Calculated density and minimum optical phonon frequency of crystals that contain oxygen

We calculated the density and minimum optical phonon frequency of 11 crystals that contain oxygen. The method was SevenNet-l3i5+D3(BJ), and the program was SevenNet. The results are in the table.

```
crystal              density (g/cm³)  min. optical phonon at Γ (cm⁻¹)
SiGeO4 (Cmmm)                  5.278                           182.95
CaSnO2 (P4mm)                  4.502                           143.28
SiO2 (P3_121)                  2.636                           128.13
Ti2SiGeO8 (I-4m2)              4.387                           125.81
CeZrS2O2 (R3m)                 4.729                            79.91
Mg2Ga2O5 (P2_1/m)              4.115                            70.85
Sr2ZrTiO6 (Amm2)               5.037                            68.39
La2ScAlO6 (R-3)                6.127                            46.32
Ba7CaSn8O24 (Pm-3m)            6.795                           -90.83
LiBiO2 (R-3m)                  7.788                           -94.60
LaScZnO4 (I4mm)                5.929                          -192.95
```

A higher density generally went with a lower minimum optical phonon frequency. This was a tendency, not a strict rule. An exception appeared with SiGeO4. Its density of 5.278 g/cm³ exceeded the 4.115 g/cm³ of Mg2Ga2O5. Its minimum optical phonon frequency of 182.95 cm⁻¹ was nonetheless higher than that of Mg2Ga2O5, which was 70.85 cm⁻¹. Among the crystals that contain silicon, 3 in all, the minimum optical phonon frequency averaged 145.63 cm⁻¹. The remaining crystals averaged 3.80 cm⁻¹.

A negative phonon frequency in the table was not a real negative value. It stood for an imaginary frequency. Imaginary frequencies indicated that the structure was unstable in this form. A calculation of this kind says nothing on whether a crystal can be made. Some of these are known only on paper.